Calculated band gap and electron affinity of films with (11-20) faces

Collected here are the band gap and electron affinity of 12 films with (11-20) faces. None of the values is taken from experiment, since each was obtained in an LDA calculation with VASP.

```
crystal,crystal structure,film,band gap (eV),electron affinity (eV)
Zr2SN2(11-20),P6_3/mmc,7.1 Å,1.602,4.3
ScInCdO4(11-20),R3m,6.8 Å,1.649,4.3
In3AsP2(11-20),P3m1,8.3 Å,1.094,4.2
GaP(11-20),wurtzite,7.6 Å,1.610,4.1
YAgSe2(11-20),P3m1,6.2 Å,1.181,4.0
Al2In3AsP4(11-20),R3m,4.0 Å,1.803,3.9
CdHgTeSe(11-20),P3m1,4.4 Å,1.726,3.9
ScGaN2(11-20),R-3m,4.6 Å,0.180,3.9
LiTaO3(11-20),R3c,10.2 Å,3.394,3.8
CdHgAsI(11-20),R3m,4.4 Å,2.270,3.5
CaZrO3(11-20),P3m1,7.1 Å,3.527,1.3
Sr2CaF6(11-20),P-3m1,7.9 Å,5.808,1.1
```

Crystals with a larger band gap tend to have a smaller electron affinity, although the trend is not strict. An exception to the trend appears when ScInCdO4(11-20) is compared with ScGaN2(11-20). The band gap of ScInCdO4(11-20), 1.649 eV, is larger than that of ScGaN2(11-20), 0.180 eV, and still its electron affinity is larger, 4.3 eV against 3.9 eV.